Each row of the table is one of 15 crystals of space group Amm2, and the columns give its Poisson's ratio, shear modulus, maximum zone-centre phonon frequency without LO shift and Debye temperature. The numbers were calculated in UPET with PET-OMat-S.

```
crystal      Poisson's ratio  shear modulus (GPa)  max. phonon at Γ, no LO shift (cm⁻¹)  elastic Debye temperature (K)
Mg6AuSb               0.3391                 14.8                                   278                            220
Zr2Ru3MoSi3           0.3029                 90.7                                   413                            451
TiTaNb2Rh4            0.3504                 69.9                                   249                            339
TaReMoP3              0.2601                119.7                                   426                            457
Ta2Nb3CN4             0.2361                201.4                                   640                            645
Ti2VSi3               0.2861                 72.2                                   392                            548
ZrHf3CN               0.2635                 98.1                                   575                            388
Al3NiPtMo             0.3091                 73.2                                   377                            405
TiNb2CN2              0.2409                165.9                                   585                            728
TaMnFe                0.3255                 80.0                                   331                            360
HfWSi4                0.3293                 59.1                                   399                            350
Ca2CdPd               0.3078                 15.8                                   194                            205
Ta2W3CN4              0.2701                191.2                                   681                            532
Mg14ZnIn              0.2875                 17.0                                   257                            312
TiTaCo12W2            0.2618                127.0                                   274                            483
```

- Ta2W3CN4 has the highest maximum zone-centre phonon frequency without LO shift in the table, at 681 cm⁻¹. The lowest maximum zone-centre phonon frequency without LO shift belongs to Ca2CdPd, at 194 cm⁻¹.
- As a rule, the shear modulus is higher where the maximum zone-centre phonon frequency without LO shift is higher. This is a tendency, not a strict law.
- HfWSi4 and TiTaCo12W2 go against this tendency. HfWSi4 has the higher maximum zone-centre phonon frequency without LO shift of the two (399 cm⁻¹ against 274 cm⁻¹), yet its shear modulus (59.1 GPa) is lower than that of TiTaCo12W2 (127.0 GPa).